Calculated values of volume per atom and density for 8 crystals that contain platinum follow. Method: PBEsol. Program: VASP 6.6.1. The mean atomic mass requires no calculation beyond the formula.

| crystal | structure | volume per atom (Å³) | density (g/cm³) | mean atomic mass (u) |
|---|---|---|---|---|
| Na4PdPt | R-3m | 25.67 | 4.24 | 65.6 |
| Ni3PtAs8 | R-3 | 16.14 | 8.32 | 80.9 |
| Al2Cu2Pt | R3m | 13.65 | 9.15 | 75.2 |
| Pd5Pt3Si7Ge | Pm | 14.84 | 9.69 | 86.7 |
| Mn3Ni2Pt | Cmmm | 12.80 | 10.32 | 79.5 |
| Ni3PtMo4 | P4/mmm | 13.30 | 11.78 | 94.4 |
| PdPtGe | Pm | 15.01 | 13.80 | 124.7 |
| MnCo3Pt2 | P4/mmm | 12.13 | 14.18 | 103.6 |

A larger volume per atom mostly goes with a lower density in this table. One case against the trend: for PdPtGe the volume per atom is 15.01 Å³ and the density is 13.80 g/cm³, for Al2Cu2Pt the volume per atom is 13.65 Å³ and the density is 9.15 g/cm³. The larger volume per atom here comes with the higher density. Density is mean atomic mass over volume per atom. For PdPtGe the volume is larger, but the mean atomic mass is 124.7 u against 75.2 u for Al2Cu2Pt, so PdPtGe comes out denser. Mean volume per atom: 18.51 Å³ for the 3 crystals that contain palladium, 13.60 Å³ for the rest. Of all entries, Na4PdPt shows the largest volume per atom (25.67 Å³) and MnCo3Pt2 the smallest volume per atom (12.13 Å³). Similar volume per atom, different density: Pd5Pt3Si7Ge with 14.84 Å³ and 9.69 g/cm³, PdPtGe with 15.01 Å³ and 13.80 g/cm³.